### Table of formation energies for crystals of space group P3

The table listed the formation energies of 19 crystals of space group P3, calculated with r2SCAN in GPAW. Unlike the other columns, the mean atomic mass was derived from the formula rather than calculated.

```
crystal        mean atomic mass (u)  formation energy (eV/atom)
Hf3Ta3C2N                    124.04                      -0.828
Si2GeSnTe8                   105.69                       0.204
Ta2WN3                        97.96                      -0.952
Ta3Nb3CN2                     95.73                      -0.942
Ta3Nb3C2N                     95.51                      -0.796
ZrHf2W3N6                     90.31                      -1.148
Ta2RuN3                       84.17                      -0.698
Ta2MoN3                       83.31                      -1.006
Zr2HfW3N6                     83.04                      -1.154
Ta2NbN3                       82.80                      -1.357
Ta3V3C2N                      81.52                      -0.732
Ta2VN3                        75.81                      -1.273
Ge3C2S2                       43.72                       0.398
KNaTeO3                       39.61                      -1.621
ZnSiCl6                       38.27                      -1.104
Si2Sb3AsO14                   36.02                      -1.639
Ba2SrSi6N2O12                 32.64                      -2.855
Si3GeO8                       23.74                      -2.598
TiSi3O8                       21.68                      -2.967
```

Of the crystals listed, Ge3C2S2 had the highest formation energy, 0.398 eV/atom, and TiSi3O8 had the lowest formation energy, -2.967 eV/atom. The table showed a tendency for crystals of higher mean atomic mass to have a higher formation energy. Not every crystal followed this tendency. Ta2WN3, with a mean atomic mass of 97.96 u, had a higher mean atomic mass than Ge3C2S2 (43.72 u), yet its formation energy of -0.952 eV/atom was lower than the 0.398 eV/atom of Ge3C2S2. The tendency did not hold for ZrHf2W3N6 and Ta3V3C2N either. Of the two, ZrHf2W3N6 had the higher mean atomic mass (90.31 u, against 81.52 u for Ta3V3C2N), and yet the formation energy of ZrHf2W3N6, -1.148 eV/atom, was lower than the -0.732 eV/atom of Ta3V3C2N. Averaged over the 5 crystals that contain oxygen, the formation energy was -2.336 eV/atom, and over the rest -0.813 eV/atom.